For 16 palladium-doped crystals, I calculated the substitution energy and change in volume per atom with PBEsol as implemented in VASP. The results are collected in the following table.

| crystal | crystal structure | defect | substitution energy (eV) | change in volume (%) |
|---|---|---|---|---|
| HfNi5 | F-43m | Pd-doped, cell of 24 atoms | -0.700 | 1.05 |
| NbCuWMo | F-43m | Pd-doped, cell of 32 atoms | -0.564 | 0.57 |
| Rb2PtCl4 | P4/mmm | Pd-doped, cell of 28 atoms | -0.302 | 0.10 |
| TaCo2Ru | P4/mmm | Pd-doped, cell of 32 atoms | -0.289 | 0.19 |
| InCu2Ag3 | P-6m2 | Pd-doped, cell of 24 atoms | -0.226 | -0.71 |
| Ni4As3Se5 | R3 | Pd-doped, cell of 24 atoms | -0.053 | 2.01 |
| AlNi6Cu | P4/mmm | Pd-doped, cell of 32 atoms | -0.012 | 1.04 |
| MnNiSb | half-Heusler | Pd-doped, cell of 24 atoms | 0.008 | 2.03 |
| Ti6AuIr | Pm-3 | Pd-doped, cell of 32 atoms | 0.135 | -0.32 |
| Co3Ru | P6_3/mmc | Pd-doped, cell of 24 atoms | 0.195 | 0.87 |
| In2Pt | antifluorite | Pd-doped, cell of 24 atoms | 0.216 | -0.09 |
| Li4RhH4 | I4/m | Pd-doped, cell of 36 atoms | 0.315 | 0.27 |
| Ni2Ge | P6_3/mmc | Pd-doped, cell of 36 atoms | 0.324 | 1.44 |
| Mn2Co21B6 | Fm-3m | Pd-doped, cell of 29 atoms | 0.341 | 1.65 |
| CoSi | P2_13 | Pd-doped, cell of 32 atoms | 0.835 | 1.85 |
| Cu2ZnSnSe4 | I-4 | Pd-doped, cell of 32 atoms | 1.176 | -2.09 |

I could not identify a clear trend linking the substitution energies to the changes in volume per atom in this set. Separating the 5 crystals that contain nickel from the rest gives mean changes in volume per atom of 1.51 % and 0.21 %, respectively. The smallest change in volume per atom in this set is that of Pd-doped Cu2ZnSnSe4 (-2.09 %), and the largest is that of Pd-doped MnNiSb (2.03 %). The defect energies are for neutral defects, taking the pure elements as the source and sink of exchanged atoms.